## Band gaps of crystals of space group R3c from calculation

Using LDA in GPAW 26.7.0, we calculated the band gaps of 10 crystals of space group R3c, which the table below summarizes. The crystal structures had been relaxed with PBEsol before these calculations. The mean atomic mass is not a calculated result but follows directly from the chemical formula.

```
crystal  mean atomic mass (u)  band gap (eV)
TaAgS3                   77.0           0.49
GaBiO3                   65.3           3.01
NbAgS3                   59.4           0.21
LuGaO3                   58.5           3.37
AlBiO3                   56.8           2.77
VAgS3                    51.0           0.00
LiTaO3                   47.2           3.65
FeSbO3                   45.1           0.00
CdTiO3                   41.7           2.44
AlInO3                   38.0           2.39
```

No systematic trend connects the mean atomic mass with the band gap in the table. The 3 crystals that contain sulfur have a mean band gap of 0.23 eV, compared with 2.52 eV for the others. In the series VAgS3 0.00 eV, NbAgS3 0.21 eV, TaAgS3 0.49 eV, the band gap rises at each step down the group.